The table lists the formation energy and band gap of 10 crystals that contain aluminium, calculated with PBEsol in Quantum ESPRESSO. The column for mean atomic mass is derived from the formula, not from the calculations.

```
crystal	formation energy (eV/atom)	band gap (eV)	mean atomic mass (u)
AlCoRh (P3m1)	-0.240	0.0	63
NbAl10Mo (R-3)	-0.246	0.0	38
AlRu3 (Immm)	-0.124	0.0	83
AlGa2SbN4 (P-42m)	-0.254	0.0	43
AlIn2BP4 (Cm)	-0.112	0.3	49
Al2GaInAs2P2 (Cm)	-0.359	0.8	56
Al3In2As4P (Imm2)	-0.340	1.0	64
Al2GaAs3 (P3m1)	-0.392	1.1	58
Al3InAs2P2 (Fmm2)	-0.423	1.2	51
AlGa2P3 (P6_3mc)	-0.456	1.3	43
```

A higher formation energy generally goes with a smaller band gap, although not in every case. The tendency does not hold for AlIn2BP4 and NbAl10Mo. Although AlIn2BP4 has a higher formation energy, -0.112 eV/atom compared with -0.246 eV/atom, its band gap of 0.3 eV is larger than the 0.0 eV of NbAl10Mo. The mean band gap is 1.0 eV among the 4 crystals that contain arsenic and 0.3 eV among the others.

Measured band gaps are usually larger than those obtained with PBEsol.